# Calculated lattice parameter a and band gap of crystals of space group P-4m2 that contain selenium

Listed in the table are the lattice parameter a and band gap of 7 crystals of space group P-4m2 that contain selenium, computed with r2SCAN using the unnamed code. The mean atomic mass was not obtained from the calculations but simply worked out from each formula.

| crystal | a (Å) | mean atomic mass (u) | band gap (eV) |
|---|---|---|---|
| Hf2SiGeSe2 | 3.64 | 103 | 0.000 |
| Ba2CdSe2F2 | 4.29 | 83 | 2.390 |
| Sr2CdSe2F2 | 4.09 | 69 | 2.446 |
| Ca2CdSe2F2 | 3.90 | 56 | 2.493 |
| HfTiSe4 | 4.53 | 90 | 0.237 |
| Ga3CuP2Se2 | 3.88 | 62 | 0.849 |
| ZrHfSe4 | 4.61 | 98 | 0.645 |

- If you sort the table by band gap, you will find that a larger band gap generally means a lower mean atomic mass.
- One exception is worth pointing out: Ba2CdSe2F2 has a larger band gap than Ga3CuP2Se2 (2.390 eV against 0.849 eV), but its mean atomic mass is higher, 83 u compared with 62 u.
- The band gap ranges from 0.000 eV for Hf2SiGeSe2 up to 2.493 eV for Ca2CdSe2F2.
- The series Ca2CdSe2F2 2.493 eV, Sr2CdSe2F2 2.446 eV, Ba2CdSe2F2 2.390 eV shows a group trend: as the element that changes moves down its group, the band gap drops step by step.
- If we separate out the 3 crystals that contain cadmium, their band gap averages 2.443 eV, against 0.433 eV for the others.